Crystals that contain bismuth: degree of spin polarisation near the Fermi level and density of states near the Fermi level

We look at 17 crystals that contain bismuth. The table gives their degree of spin polarisation near the Fermi level and density of states near the Fermi level. The values were calculated in VASP 6.6.1 with r2SCAN. Before these calculations, the structures had been relaxed with PBEsol. Unlike the other values, the mean atomic mass follows directly from the formula.

| crystal | structure | mean atomic mass (u) | degree of spin polarisation (%) | DOS within 0.2 eV of the Fermi level (states/eV per atom) |
|---|---|---|---|---|
| KFe2BiAs | I4mm | 86.94 | 3.1 | 0.490 |
| Zr2FeBiTe2 | P-4m2 | 117.08 | 10.1 | 0.519 |
| YGaFe3Bi | P-6m2 | 89.19 | 10.8 | 0.455 |
| ScFe2BiO6 | R3 | 46.16 | 28.0 | 0.558 |
| ScFe2BiO6 | C2/m | 46.16 | 30.4 | 0.323 |
| VBiTe4 | C2/m | 128.39 | 32.3 | 0.734 |
| Na2Mn2BiAs | P4mm | 73.29 | 38.9 | 0.442 |
| BiFeO3 | cubic perovskite | 62.56 | 46.8 | 0.394 |
| LaFe2BiO6 | P4/mmm | 55.56 | 48.2 | 0.354 |
| AlFeBi2O6 | P4/mmm | 59.68 | 54.2 | 0.269 |
| ScFe2BiO6 | P4/mmm | 46.16 | 56.6 | 0.476 |
| Ca2HfMnBi4 | P-4m2 | 143.69 | 58.8 | 0.384 |
| Sr2RuBiO6 | P4/mmm | 58.13 | 69.6 | 0.301 |
| AlRuBi2O6 | Fm-3m | 64.20 | 87.3 | 0.319 |
| RuBiO3 | R3m | 71.61 | 93.2 | 0.310 |
| TiMn2BiO6 | R3 | 46.27 | 100.0 | 0.403 |
| TiAl2BiO6 | P4/mmm | 40.68 | 100.0 | 0.135 |

ScFe2BiO6 (C2/m) and AlRuBi2O6 have nearly the same density of states near the Fermi level, 0.323 states/eV per atom and 0.319 states/eV per atom. Their degree of spin polarisation near the Fermi level differs clearly: 30.4 % against 87.3 %. Crystals with a higher density of states near the Fermi level mostly have a lower degree of spin polarisation near the Fermi level. The trend has exceptions. One is TiMn2BiO6. Its density of states near the Fermi level is 0.403 states/eV per atom, above the 0.269 states/eV per atom of AlFeBi2O6. But its degree of spin polarisation near the Fermi level, 100.0 %, is higher than the 54.2 % of AlFeBi2O6. Compare ScFe2BiO6 (P4/mmm) and ScFe2BiO6 (C2/m) as well. The density of states near the Fermi level is 0.476 states/eV per atom for ScFe2BiO6 (P4/mmm) and 0.323 states/eV per atom for ScFe2BiO6 (C2/m). The higher density of states near the Fermi level thus belongs to ScFe2BiO6 (P4/mmm). Even so, the degree of spin polarisation near the Fermi level of ScFe2BiO6 (P4/mmm) (56.6 %) is higher than that of ScFe2BiO6 (C2/m) (30.4 %). On average, the degree of spin polarisation near the Fermi level is 32.0 % for the crystals that contain iron, of which there are 9. It is 72.5 % for the rest.